For 7 point defects in crystals that contain cobalt, the table gives the maximum atomic spin moment and density of states near the Fermi level as calculated with r2SCAN+rVV10 in the unnamed plane-wave code. Before these calculations, we relax the crystal structures with r2SCAN.

| crystal | crystal structure | defect | max. spin moment of an atom (μB) | DOS within 0.4 eV of the Fermi level (states/eV per atom) |
|---|---|---|---|---|
| CoNi9Pd2 | P4/mmm | Pd-on-Ni antisite (site 2 of 4), cell of 48 atoms | 2.1 | 1.10 |
| Hf3NbCo8 | R3m | Hf vacancy (next to 12 Co, 1 Hf and 3 Nb), cell of 35 atoms | 1.5 | 0.91 |
| Co3Mo | P6_3/mmc | Mn-doped, cell of 24 atoms | 3.4 | 0.89 |
| Co2B | I4/mcm | 12.5% P | 1.5 | 0.70 |
| Nb2Co9W | R3m | Nb vacancy (site 2 of 2), cell of 35 atoms | 1.5 | 0.69 |
| TiCo | CsCl type | close pair of Fe dopants, cell of 32 atoms | 1.4 | 0.57 |
| Co9Ge4B2 | I-42m | O interstitial, cell of 31 atoms | 1.3 | 0.50 |

Where the maximum atomic spin moment is larger, the density of states near the Fermi level tends to be higher too. Compare Mn-doped Co3Mo and the Pd-on-Ni antisite in CoNi9Pd2. The maximum atomic spin moment of Mn-doped Co3Mo is larger, 3.4 μB against 2.1 μB, but its density of states near the Fermi level is lower: 0.89 states/eV per atom against 1.10 states/eV per atom. The Pd-on-Ni antisite in CoNi9Pd2 has the highest density of states near the Fermi level in the table, 1.10 states/eV per atom, and the O interstitial in Co9Ge4B2 has the lowest density of states near the Fermi level, 0.50 states/eV per atom.